We calculated lattice parameter a, density and maximum zone-centre phonon frequency without LO shift for 6 crystals with the antifluorite structure. The method was PBEsol+D3(BJ) and the program was SIESTA 5.4.2. The results are collected in the table below. The mean atomic mass follows from the formula alone. No calculation of the crystal is needed for it.

```
crystal,a (Å),density (g/cm³),"max. phonon at Γ, no LO shift (cm⁻¹)",mean atomic mass (u)
Li2S,5.5975,1.740,432.88,15.3
K2S,7.2146,1.950,190.26,36.8
Na2S,6.4110,1.967,228.97,26.0
Mg2Si,6.2853,2.052,304.29,25.6
Li2O,4.5495,2.110,579.24,10.0
Ag2S,6.0414,7.464,114.73,82.6
```

For the maximum zone-centre phonon frequency without LO shift, the two ends of the range are Li2O and Ag2S. Li2O sits at the top with 579.24 cm⁻¹, and Ag2S sits at the bottom with 114.73 cm⁻¹. The ranking by mean atomic mass is the exact reverse of the ranking by maximum zone-centre phonon frequency without LO shift, without exception. The maximum zone-centre phonon frequency without LO shift falls steadily along Li2S 432.88 cm⁻¹, Na2S 228.97 cm⁻¹, K2S 190.26 cm⁻¹. Each step replaces one element by the next one down its group.